Crystals that contain indium: volume per atom, density and density of states near the Fermi level

Here we compare 11 crystals that contain indium by their volume per atom, density and density of states near the Fermi level. All values come from calculations with PBE in GPAW 26.7.0.

```
crystal        structure  volume per atom (Å³)  density (g/cm³)  DOS within 0.2 eV of the Fermi level (states/eV per atom)
Ga2InBiAs2          P3m1                 28.83            5.886                                                      0.190
InAuS2              P3m1                 26.59            5.868                                                      0.187
InBi           CsCl type                 29.50            9.112                                                      0.618
AlInSbN              R3m                 22.14            5.206                                                      0.243
InPd3             I4/mmm                 16.44           10.962                                                      0.421
InNiCu              P3m1                 14.73            8.908                                                      0.516
InBi              P4/mmm                 30.31            8.869                                                      0.555
InTlPt      half-Heusler                 23.91           11.907                                                      0.430
Lu2In3Sn3           Pmm2                 25.09            8.690                                                      0.513
GaInSbN              R3m                 22.43            5.928                                                      0.204
In3Cu4Sn            Pmm2                 18.30            8.136                                                      0.330
```

When we move to crystals whose density is higher, the density of states near the Fermi level mostly becomes higher too. The tendency does not hold for InPd3 and InBi (P4/mmm). Although InPd3 has a higher density (10.962 g/cm³ against 8.869 g/cm³), its density of states near the Fermi level is lower than that of InBi (P4/mmm) (0.421 states/eV per atom against 0.555 states/eV per atom). Of all entries, InTlPt has the highest density, at 11.907 g/cm³, and AlInSbN the lowest density, at 5.206 g/cm³. Measured volumes are usually slightly smaller than those from PBE, so its densities are usually slightly too low. The results do not tell us whether each of these crystals can be made. Some are known only on paper.